The following table contains calculated defect formation energy and gap between filled and empty levels for 15 point defects in crystals that contain silicon. The calculations used PBEsol as implemented in CP2K 2026.2.

| crystal | crystal structure | defect | defect formation energy (eV) | gap between filled and empty levels (eV) |
|---|---|---|---|---|
| SiO2 | P1 | O vacancy (site 1 of 8), cell of 23 atoms | 1.322 | 4.771 |
| Si3GeO8 | P1 | Ge-on-Si antisite (site 2 of 3), cell of 24 atoms | 3.820 | 4.333 |
| Li2SiO3 | Cmc2_1 | O vacancy (4-fold site), cell of 35 atoms | 5.642 | 3.861 |
| Si5GeN8 | F-43m | Ge-on-Si antisite (6-fold site), cell of 28 atoms | 3.272 | 2.835 |
| SiGeO4 | Cmmm | Ge-on-Si antisite, cell of 48 atoms | 3.562 | 2.797 |
| SiGeSn2O8 | Pm | O vacancy (site 2 of 8), cell of 47 atoms | 4.480 | 1.038 |
| HfSiC2 | R3m | C-on-Si antisite, cell of 28 atoms | 5.160 | 0.914 |
| Si4SnC5 | R3m | Sn-on-Si antisite (site 3 of 4), cell of 40 atoms | 3.210 | 0.822 |
| Y2Si2O7 | C2/m | Y interstitial, cell of 34 atoms | 3.907 | 0.000 |
| Si5PbC6 | Cm | C vacancy (site 5 of 6), cell of 23 atoms | 3.985 | 0.000 |
| Si7Ge | Pm | Si vacancy (site 4 of 7), cell of 31 atoms | 3.510 | 0.000 |
| SiGe9 | R3m | H interstitial, cell of 41 atoms | 1.468 | 0.000 |
| SiGe | C2/m | Si vacancy (next to 3 Ge and 1 Si), cell of 31 atoms | 2.341 | 0.000 |
| Co3IrSi4 | R3 | Si-on-Co antisite, cell of 32 atoms | 3.684 | 0.000 |
| HfSi4GeN8 | I-4 | H interstitial, cell of 29 atoms | 0.991 | 0.000 |

Averaged over the 6 crystals that contain oxygen, the gap between filled and empty levels is 2.800 eV. Over the other crystals it is 0.508 eV. The defect formation energy does not vary in any consistent way with the gap between filled and empty levels among these crystals. All defects are neutral, and their energies refer to atoms exchanged with the pure elements.